Each of the 13 crystals of space group Ima2 that contain fluorine in this table has its lattice parameter b and lattice parameter a given, calculated with PBE+U in VASP.

\begin{tabular}{lrr}
\hline
crystal & b (Å) & a (Å) \\
\hline
Li2CdCoF7 & 6.50 & 11.253 \\
Na2FeHgF7 & 7.78 & 11.052 \\
Na2ZnCoF7 & 7.52 & 10.471 \\
Li2InCoF7 & 6.97 & 10.829 \\
Na2LiCrF7 & 7.46 & 10.152 \\
K2InNiF7 & 8.22 & 10.973 \\
ZnFeAg2F7 & 7.89 & 10.618 \\
Li2CrHgF7 & 6.66 & 11.120 \\
MgFeAg2F7 & 7.87 & 10.465 \\
Li2MgCrF7 & 6.79 & 10.547 \\
Li2ZnNiF7 & 6.81 & 10.546 \\
MgCoAg2F7 & 7.65 & 10.467 \\
VZnTl2F7 & 8.51 & 10.922 \\
\hline
\end{tabular}

No clear link between the lattice parameter b and the lattice parameter a shows up in these rows. The lattice parameter a ranges from 10.152 Å for Na2LiCrF7 up to 11.253 Å for Li2CdCoF7. Averaged over the 3 crystals that contain magnesium, the lattice parameter a is 10.493 Å. Over the remaining ones it is 10.794 Å.